Crystals that contain nitrogen: mean nearest-neighbour distance, formation energy and density

The following values of mean nearest-neighbour distance, formation energy and density were calculated for 14 crystals that contain nitrogen with SevenNet-l3i5, using SevenNet 0.13.0. The mean atomic mass is derived from the formula of each crystal and is not a calculated quantity.

| crystal | mean nearest-neighbour distance (Å) | mean atomic mass (u) | formation energy (eV/atom) | density (g/cm³) |
|---|---|---|---|---|
| AgAu2N (P4/mmm) | 2.1414 | 129 | 0.74 | 10.745 |
| InBN2 (P3m1) | 1.7119 | 38 | 0.13 | 5.899 |
| In3P2N (P3m1) | 2.3651 | 70 | 0.00 | 5.209 |
| GaIn5N6 (Cm) | 2.0942 | 61 | -0.02 | 6.566 |
| ScIn3N4 (P-43m) | 2.1388 | 56 | -0.36 | 5.896 |
| Sc3In2As3N8 (Pm) | 1.9891 | 44 | -0.41 | 4.736 |
| YGaInN3 (I4mm) | 2.1562 | 53 | -0.41 | 6.754 |
| Ce2AsN (P3m1) | 2.4468 | 92 | -1.03 | 6.145 |
| Sc2AlGa2N5 (I-4m2) | 1.9966 | 33 | -1.07 | 4.269 |
| YScGaN3 (Cm) | 2.0631 | 41 | -1.17 | 4.729 |
| Zr2HfCN2 (P3m1) | 2.2824 | 67 | -1.52 | 8.955 |
| Zr2HfTiN4 (C2) | 2.2359 | 58 | -1.65 | 8.342 |
| Zr3HfN4 (Pm-3m) | 2.2968 | 64 | -1.74 | 8.706 |
| LaTiNO2 (I2_12_12_1) | 2.0898 | 47 | -2.73 | 6.177 |

Crystals with a larger mean nearest-neighbour distance tend to have a higher mean atomic mass. Zr3HfN4 and AgAu2N run against this tendency: Zr3HfN4 has the larger mean nearest-neighbour distance (2.2968 Å against 2.1414 Å), yet its mean atomic mass is lower (64 u against 129 u). One more deviation occurs between YGaInN3 and GaIn5N6. Despite the larger mean nearest-neighbour distance of YGaInN3 (2.1562 Å, compared with 2.0942 Å for GaIn5N6), its mean atomic mass is lower: 53 u against 61 u. Although AgAu2N and YGaInN3 differ little in mean nearest-neighbour distance, with 2.1414 Å and 2.1562 Å, the mean atomic mass is 129 u for AgAu2N and 53 u for YGaInN3.